Here are the work function and density of states near the Fermi level I calculated for 10 films with (11-20) faces, using LDA as implemented in VASP. The crystal structures themselves had been relaxed beforehand with PBEsol.

| crystal | crystal structure | film | work function (eV) | DOS within 0.2 eV of the Fermi level (states/eV per atom) |
|---|---|---|---|---|
| Ba2N(11-20) | R-3m | 7.9 Å | 2.16 | 0.374 |
| RuMo(11-20) | WC type | 5.5 Å | 4.66 | 1.149 |
| MoP(11-20) | WC type | 11.2 Å | 4.83 | 0.740 |
| Li2Si(11-20) | R-3m | 4.3 Å | 3.24 | 0.278 |
| Re3N(11-20) | P-6m2 | 5.6 Å | 4.92 | 0.651 |
| Ti2C(11-20) | R-3m | 7.6 Å | 3.35 | 1.065 |
| ZnCrTe2(11-20) | R-3m | 5.9 Å | 4.62 | 0.550 |
| In2Bi(11-20) | P-6m2 | 13.6 Å | 4.11 | 0.513 |
| Nb2CN(11-20) | P-3m1 | 10.5 Å | 4.31 | 0.562 |
| CoRh(11-20) | WC type | 9.2 Å | 4.90 | 1.744 |

The work function ranges from 2.16 eV for Ba2N(11-20) up to 4.92 eV for Re3N(11-20). The density of states near the Fermi level follows the work function fairly well, in the sense that crystals whose work function is larger mostly have a higher density of states near the Fermi level too. An example that does not follow the pattern is Re3N(11-20), whose work function of 4.92 eV exceeds the 4.66 eV of RuMo(11-20), while the density of states near the Fermi level of Re3N(11-20) (0.651 states/eV per atom) is lower than that of RuMo(11-20) (1.149 states/eV per atom). A further case is ZnCrTe2(11-20) set against Ti2C(11-20). Even though the work function of ZnCrTe2(11-20) (4.62 eV) is larger than that of Ti2C(11-20) (3.35 eV), its density of states near the Fermi level is lower, at 0.550 states/eV per atom compared with 1.065 states/eV per atom for Ti2C(11-20). Re3N(11-20) and CoRh(11-20) have nearly the same work function, 4.92 eV and 4.90 eV, yet their densities of states near the Fermi level differ clearly, at 0.651 states/eV per atom and 1.744 states/eV per atom.